### Distance to the site's neighbours and maximum atomic spin moment of point defects in crystals that contain oxygen

Listed below are the distance to the site's neighbours and maximum atomic spin moment of 6 point defects in crystals that contain oxygen. The values were calculated with SIESTA 5.4.2 at the PBE level.

| crystal | crystal structure | defect | mean distance to neighbours (Å) | max. spin moment of an atom (μB) |
|---|---|---|---|---|
| VBrO | – | 12.5% Cl, sheet | 2.42 | 2.187 |
| CaH2O2 | – | 12.5% F, sheet | 2.33 | 0.954 |
| HfO2 | P2_1/c | 25% Nb | 2.14 | 0.739 |
| WO3 | P4/ncc | 8.33% N | 1.82 | 0.530 |
| CsReO4 | I4_1/amd | W-doped, cell of 24 atoms | 1.80 | 0.244 |
| SiO2 | C2 | 12.5% Al | 1.76 | 0.217 |

When the crystals are ordered by maximum atomic spin moment, exactly the same sequence is obtained as when they are ordered by distance to the site's neighbours.